rev-vdW-DF2 calculations in VASP give the Young's modulus, elastic constant C13 and density of the 11 crystals that contain aluminium listed here. These results say nothing about whether every crystal listed can be made. Some of them exist only on paper.

| crystal | structure | Young's modulus (GPa) | C13 (GPa) | density (g/cm³) |
|---|---|---|---|---|
| AlInTe2 | P-6m2 | 34.0 | 9.0 | 4.88 |
| Al2TeSe | P6_3mc | 39.9 | 9.1 | 3.83 |
| Al2TeSe | P3m1 | 40.7 | 9.8 | 3.84 |
| KNaAl2Te4 | I422 | 35.0 | 10.3 | 4.29 |
| AlSiTe | R-3m | 53.9 | 10.9 | 3.71 |
| AlSiPS | P3m1 | 57.3 | 12.4 | 2.31 |
| AlSb | wurtzite | 70.4 | 24.4 | 4.14 |
| AlP | P-6m2 | 21.7 | 27.2 | 2.32 |
| AlAuS2 | P4/mmm | 104.8 | 56.9 | 6.84 |
| Al2CdSnO6 | P-3m1 | 119.0 | 84.1 | 5.38 |
| AlN | wurtzite | 304.9 | 99.3 | 3.23 |

- Of all entries, AlN has the highest elastic constant C13 (99.3 GPa) and AlInTe2 the lowest (9.0 GPa).
- Crystals with a higher Young's modulus mostly have a higher elastic constant C13 as well.
- One exception is Al2TeSe (P3m1). Its Young's modulus is higher than that of AlP, 40.7 GPa against 21.7 GPa, but its elastic constant C13 is lower, 9.8 GPa against 27.2 GPa.
- The 5 crystals that contain tellurium have a mean elastic constant C13 of 9.8 GPa, the others one of 50.7 GPa.